Table of net spin moments per atom for crystals that contain oxygen

For 13 crystals that contain oxygen, the net spin moments per atom were calculated with r2SCAN using VASP 6.6.1, and the results are collected below. The structures had been relaxed with PBE+U before these calculations. The listed mean atomic mass derives from composition alone, not from the calculations.

```
crystal              mean atomic mass (u)  net moment per atom (μB)
VIrO4 (I4_1md)                         51                     0.308
La3FePbO8 (Cmcm)                       62                     0.385
Ta2Fe4O9 (P1)                          49                     0.000
Ca2CrGeO5 (Cm)                         32                     0.148
Mn2Cd3O5 (P-1)                         53                     0.000
LiMn3Zn2O8 (C2/c)                      31                     0.714
MnFeAs2O7 (C2)                         34                     0.000
V5Ag7O12 (C2)                          50                     0.333
Mn3CdRh8O16 (P-4m2)                    48                     0.179
NaMn4SbO7 (Cmc2_1)                     37                     0.000
HfTa2CoO8 (P2)                         61                     0.250
Ti3MnO4F6 (Fm-3m)                      27                     0.000
Ba3NiRuO6 (C2/c)                       61                     0.000
```

Within these crystals, the net spin moment per atom gives little guide to the mean atomic mass.